### Sheets that contain selenium: ionisation energy and mean nearest-neighbour distance

This table covers 13 sheets that contain selenium. The ionisation energy and mean nearest-neighbour distance shown for each were calculated with PBEsol, with GPAW as the code.

| crystal | ionisation energy (eV) | mean nearest-neighbour distance (Å) |
|---|---|---|
| Pb4Te3Se | 4.48 | 2.933 |
| Bi3SbSe6 | 5.76 | 2.842 |
| InSb2Se4Br | 5.62 | 2.688 |
| GaIn5Te4Se2 | 5.51 | 2.676 |
| Zr3Se4S2 | 5.77 | 2.600 |
| Ga3Te2Se | 5.14 | 2.511 |
| Al3GaTe2SeS | 5.61 | 2.497 |
| PtSnSe3S | 5.44 | 2.491 |
| SnAsSe3 | 5.14 | 2.487 |
| ZrPtSe2S2 | 5.36 | 2.454 |
| Mo2SeS3 | 5.77 | 2.410 |
| Ge4SeS3 | 4.47 | 2.403 |
| Al4Ga2Se5S | 5.96 | 2.399 |

For this set of crystals, knowing the ionisation energy tells us little about the mean nearest-neighbour distance. Of all the crystals listed, Pb4Te3Se has the largest mean nearest-neighbour distance at 2.933 Å, while Al4Ga2Se5S has the smallest at 2.399 Å.